For 10 films that contain silicon, the density of states near the Fermi level and work function were calculated with r2SCAN, using the unnamed code. The results are given in the table below. The calculations were performed on crystal structures previously relaxed with PBE.

\begin{tabular}{lrrrr}
\hline
crystal & crystal structure & film & DOS within 0.2 eV of the Fermi level (states/eV per atom) & work function (eV) \\
\hline
LaSiGe(100) & I-4m2 & 8.6 Å & 0.443 & 3.14 \\
TiV4Si3(101) & I4/mcm & 6.3 Å & 0.857 & 4.07 \\
TaCo3Ir3Si3Ge2(100) & – & 14 Å, Ta at the surface & 0.426 & 4.10 \\
ZrHf2TaSi4(010) & – & 11 Å, Ta at the surface & 0.601 & 4.47 \\
WMoSi4(100) & C2/m & 8.1 Å & 0.512 & 4.57 \\
Si3GeSnC3(11-20) & P3m1 & 8.4 Å & 0.202 & 4.81 \\
CoNi2AuSi4(110) & – & 9 Å, Au at the surface & 0.266 & 4.83 \\
Ni3IrSi2Ge2(100) & I4mm & 11.6 Å & 0.378 & 4.83 \\
PdPtSi(10-10) & P-62m & 22.4 Å & 0.216 & 4.86 \\
Co2NiSi6(10-10) & P-3m1 & 13.2 Å & 0.351 & 4.96 \\
\hline
\end{tabular}

- Of the crystals in the table, Co2NiSi6(10-10) has the largest work function, at 4.96 eV, and LaSiGe(100) has the smallest, at 3.14 eV.
- In most cases, a higher density of states near the Fermi level goes together with a smaller work function.
- Compare Co2NiSi6(10-10) and Si3GeSnC3(11-20): the density of states near the Fermi level is higher for Co2NiSi6(10-10) (0.351 states/eV per atom as opposed to 0.202 states/eV per atom), yet the work function of Co2NiSi6(10-10) is larger, at 4.96 eV against 4.81 eV.
- ZrHf2TaSi4(010) and LaSiGe(100) likewise go against the tendency. With a density of states near the Fermi level of 0.601 states/eV per atom, ZrHf2TaSi4(010) is above LaSiGe(100) at 0.443 states/eV per atom. Even so, the work function of ZrHf2TaSi4(010) is larger: 4.47 eV against 3.14 eV.
- Taking the 3 crystals that contain nickel as one group, their mean work function is 4.87 eV. The remaining crystals have a mean of 4.29 eV.